Calculated minimum optical phonon frequency, elastic constant C11 and longitudinal speed of sound for crystals of three elements

We start from 8 crystals of three elements. For each of them the table gives the minimum optical phonon frequency, elastic constant C11 and longitudinal speed of sound, calculated at the PET-OMat-S level with UPET 0.3.1.

```json
[
  {"crystal": "VRuN2", "structure": "P4/mmm", "min. optical phonon at Γ (cm⁻¹)": -220.28, "C11 (GPa)": 362.83, "longitudinal speed of sound (km/s)": 7.00},
  {"crystal": "Al2Co5Cu", "structure": "P3m1", "min. optical phonon at Γ (cm⁻¹)": 64.16, "C11 (GPa)": 247.59, "longitudinal speed of sound (km/s)": 5.97},
  {"crystal": "Si3Ge4Sn", "structure": "P-43m", "min. optical phonon at Γ (cm⁻¹)": 70.11, "C11 (GPa)": 105.67, "longitudinal speed of sound (km/s)": 5.30},
  {"crystal": "BaGa2B2", "structure": "I4/mmm", "min. optical phonon at Γ (cm⁻¹)": 92.06, "C11 (GPa)": 139.34, "longitudinal speed of sound (km/s)": 4.54},
  {"crystal": "FeNiSi4", "structure": "R-3m", "min. optical phonon at Γ (cm⁻¹)": 93.73, "C11 (GPa)": 209.80, "longitudinal speed of sound (km/s)": 6.49},
  {"crystal": "ZrCrN2", "structure": "P-6", "min. optical phonon at Γ (cm⁻¹)": 159.60, "C11 (GPa)": 335.44, "longitudinal speed of sound (km/s)": 7.11},
  {"crystal": "ZrPdGe", "structure": "half-Heusler", "min. optical phonon at Γ (cm⁻¹)": 176.56, "C11 (GPa)": 171.90, "longitudinal speed of sound (km/s)": 5.01},
  {"crystal": "LuSc4N5", "structure": "I4/m", "min. optical phonon at Γ (cm⁻¹)": 181.44, "C11 (GPa)": 378.65, "longitudinal speed of sound (km/s)": 8.06}
]
```

We looked for a link between the longitudinal speed of sound and the minimum optical phonon frequency in this table and found none that is clear. Although VRuN2 and ZrCrN2 agree closely in longitudinal speed of sound (7.00 km/s and 7.11 km/s), the minimum optical phonon frequency of VRuN2 is -220.28 cm⁻¹ and that of ZrCrN2 is 159.60 cm⁻¹. A frequency printed with a minus sign in this table is not a real negative frequency. It marks an imaginary one, and that is the sign that the structure is unstable in this form.